# Longitudinal speed of sound, refractive index and bulk modulus of crystals of space group Pmn2_1

Below are 8 crystals of space group Pmn2_1. We calculated their longitudinal speed of sound, refractive index and bulk modulus with PBEsol, using VASP 6.6.1.

```
crystal,longitudinal speed of sound (km/s),long-wavelength refractive index,bulk modulus (GPa)
TiSiO4,10.231,2.4,248.1
GaAlN2,8.556,2.3,196.1
GaHO2,7.395,2.0,161.3
HfGeO4,6.886,2.2,228.0
TaSbO4,4.325,2.5,72.3
Al2SeS,4.284,2.6,32.3
RbNaLi2O2,4.164,1.8,25.9
In2SeS,3.196,3.5,32.8
```

TiSiO4 has the highest longitudinal speed of sound in the table, with 10.231 km/s. In2SeS has the lowest longitudinal speed of sound, with 3.196 km/s. Crystals with a higher bulk modulus tend to have a higher longitudinal speed of sound as well. Take HfGeO4 and GaAlN2. The bulk modulus of HfGeO4 is higher (228.0 GPa vs. 196.1 GPa), but its longitudinal speed of sound is lower (6.886 km/s vs. 8.556 km/s). This goes against the trend.